We report the distance to the site's neighbours and change in volume per atom of 9 molybdenum-doped crystals that contain oxygen. All values were computed with PBE in the unnamed plane-wave code.

```json
[
  {"crystal": "V2AlO4", "crystal structure": "I4_1/amd", "defect": "Mo-doped, cell of 28 atoms", "mean distance to neighbours (Å)": 2.142, "change in volume (%)": 0.596},
  {"crystal": "HfTi2WO8", "crystal structure": "Cmm2", "defect": "Mo-doped, cell of 24 atoms", "mean distance to neighbours (Å)": 2.084, "change in volume (%)": 0.632},
  {"crystal": "KSbO3", "crystal structure": "R-3", "defect": "Mo-doped, cell of 40 atoms", "mean distance to neighbours (Å)": 1.982, "change in volume (%)": -0.196},
  {"crystal": "NaLiNbSbO6", "crystal structure": "R3", "defect": "Mo-doped, cell of 40 atoms", "mean distance to neighbours (Å)": 1.981, "change in volume (%)": 0.254},
  {"crystal": "Ba3LiRu2O9", "crystal structure": "P6_3/mmc", "defect": "Mo-doped, cell of 30 atoms", "mean distance to neighbours (Å)": 1.954, "change in volume (%)": 0.788},
  {"crystal": "IrWO5", "crystal structure": "Amm2", "defect": "Mo-doped, cell of 28 atoms", "mean distance to neighbours (Å)": 1.954, "change in volume (%)": -0.087},
  {"crystal": "Mn5O8", "crystal structure": "C2/m", "defect": "Mo-doped, cell of 26 atoms", "mean distance to neighbours (Å)": 1.905, "change in volume (%)": 9.667},
  {"crystal": "TaNb2BiO10", "crystal structure": "Amm2", "defect": "Mo-doped, cell of 28 atoms", "mean distance to neighbours (Å)": 1.864, "change in volume (%)": 0.818},
  {"crystal": "V2ZnO6", "crystal structure": "C2", "defect": "Mo-doped, cell of 36 atoms", "mean distance to neighbours (Å)": 1.756, "change in volume (%)": 1.593}
]
```

We observe an inverse trend between the distance to the site's neighbours and the change in volume per atom. Exceptions may occur. Mo-doped HfTi2WO8 and Mo-doped IrWO5 form an exception. Mo-doped HfTi2WO8 leads in distance to the site's neighbours, with 2.084 Å against 1.954 Å. Its change in volume per atom is larger nonetheless, with 0.632 % against -0.087 %.

The trend likewise fails for Mo-doped V2AlO4 and Mo-doped KSbO3. With 2.142 Å against 1.982 Å, Mo-doped V2AlO4 has the larger distance to the site's neighbours. The change in volume per atom of Mo-doped V2AlO4 (0.596 %) is still larger than that of Mo-doped KSbO3 (-0.196 %). The change in volume per atom reaches its maximum of 9.667 % for Mo-doped Mn5O8. Its minimum, -0.196 %, belongs to Mo-doped KSbO3.